**Results for sheets that contain iodine: minimum direct gap and energy above the bulk**

I ran LDA calculations in CP2K for 10 sheets that contain iodine, and the table gives the resulting minimum direct gap and energy above the bulk.

```
crystal            form  minimum direct gap (eV)  energy above the bulk (J/m²)
TiAsI          2 layers                      0.2                          0.36
Cd2AsI     single layer                      0.3                          0.18
Bi2PICl2       2 layers                      1.0                          0.26
TiPbI3Cl3  single layer                      1.2                          0.15
CaSnI2F2       2 layers                      1.8                          0.20
SbI3           2 layers                      2.0                          0.15
BiI3           3 layers                      2.3                          0.14
CdI2       single layer                      2.6                          0.12
YBiI6          2 layers                      2.9                          0.13
LaIO           2 layers                      3.6                          0.16
```

The energy above the bulk and the minimum direct gap broadly move in opposite directions. Crystals with a higher energy above the bulk mostly have a smaller minimum direct gap. This does not hold for LaIO and BiI3. Although the energy above the bulk of LaIO is higher (0.16 J/m² compared with 0.14 J/m²), its minimum direct gap is larger (3.6 eV compared with 2.3 eV). TiAsI shows the smallest minimum direct gap (0.2 eV), and LaIO the largest (3.6 eV).